I calculated the change in volume per atom and substitution energy of 13 point defects in crystals that contain nitrogen with SevenNet-0+D3(BJ). The program used was SevenNet. The results are collected in the table.

```
crystal	crystal structure	defect	change in volume (%)	substitution energy (eV)
Al5GaN6	P31m	Si-doped, cell of 36 atoms	5.10	7.46
Sc4AlN5	R-3m	Hg-doped, cell of 40 atoms	3.07	6.09
Al2Ga3InN6	Cm	P-doped, cell of 24 atoms	5.33	3.03
Sc2GaInN4	P2_1/m	Pb-doped, cell of 32 atoms	3.47	3.01
Al2B2AsPN2	P-6m2	Te-doped, cell of 32 atoms	2.48	2.30
TaNb2N3	Cm	Mo-doped, cell of 36 atoms	-0.18	1.57
Hf3N4	I-43d	Y-doped, cell of 28 atoms	1.87	1.42
Sc2InN3	P-3m1	Sn-doped, cell of 36 atoms	0.08	0.52
Si3Ge3N8	P-6	O-doped, cell of 28 atoms	-0.15	-1.71
GaAlN2	P3m1	O-doped, cell of 36 atoms	0.96	-1.73
Sc2GaN3	P-3m1	Al-doped, cell of 24 atoms	-0.85	-2.10
Sc3In2N5	R-3m	Al-doped, cell of 30 atoms	-2.19	-2.51
AlGaIn2N4	I-4	Ti-doped, cell of 32 atoms	-1.61	-3.20
```

The substitution energy and the change in volume per atom seem to rise together. There may be exceptions to this. One exception can be seen when Mo-doped TaNb2N3 is compared with O-doped GaAlN2. Mo-doped TaNb2N3 has the higher substitution energy, 1.57 eV against -1.73 eV. But its change in volume per atom is smaller, -0.18 % against 0.96 %. Si-doped Al5GaN6 has a substitution energy of 7.46 eV. This is the highest substitution energy in the table. Ti-doped AlGaIn2N4 has the lowest substitution energy, at -3.20 eV. We consider only neutral defects. Each energy assumes that atoms are exchanged with the pure elements.